### Table of density of states near the Fermi level and density for crystals of three elements

Calculations with revPBE, performed in GPAW 26.7.0, yield the density of states near the Fermi level and density of the 9 crystals of three elements listed below. Unlike the other columns, the mean atomic mass is obtained from the formula and not from calculation.

```
crystal       structure  mean atomic mass (u)  DOS within 0.2 eV of the Fermi level (states/eV per atom)  density (g/cm³)
Sc2ZnSi          P4/mmm                 45.84                                                      0.771              4.1
HfTiN2           P4/mmm                 63.59                                                      0.436              9.6
NiPtSi     half-Heusler                 93.95                                                      0.649             10.4
TiNbRh4           F-43m                 92.07                                                      1.551              9.6
HfTiSi4            Amm2                 56.45                                                      0.243              6.0
VWC2               Pmm2                 64.70                                                      0.766             10.7
TaMoN              P3m1                 96.97                                                      0.655             12.3
Nb3Al2Mo3           R32                 77.57                                                      0.998              7.8
Ni2AgSn           F-43m                 85.99                                                      0.649              9.3
```

With respect to the density of states near the Fermi level, the extremes are TiNbRh4 at 1.551 states/eV per atom and HfTiSi4 at 0.243 states/eV per atom. For the crystals in the table, the density of states near the Fermi level does not follow the mean atomic mass in any evident way.